# A table of elastic constant C33 and minimum direct gap for crystals that contain molybdenum

Let me start with what is in the table: 8 crystals that contain molybdenum and their elastic constant C33 and minimum direct gap, each value from a CP2K 2026.2 calculation with optB88-vdW.

```
crystal    structure  C33 (GPa)  minimum direct gap (eV)
WMoTe4         P-6m2         40                      0.8
WMo3Te8        P-6m2         40                      0.8
WMoTe2Se2      P-6m2         43                      0.6
MoSe2       P6_3/mmc         46                      1.3
MoTeSe        P6_3mc         47                      1.1
WMoSe2S2        P3m1         53                      1.3
Mo2SeS3         P3m1         56                      1.2
MoTeS         P6_3mc         57                      1.3
```

The 3 crystals that contain sulfur have a mean elastic constant C33 of 55 GPa, and the rest a mean of 43 GPa. On the whole, elastic constant C33 and minimum direct gap go up together, in the sense that crystals whose elastic constant C33 is higher mostly have a larger minimum direct gap. One exception is Mo2SeS3 against MoSe2: Mo2SeS3 has the higher elastic constant C33 (56 GPa against 46 GPa), yet its minimum direct gap is smaller, 1.2 eV against 1.3 eV.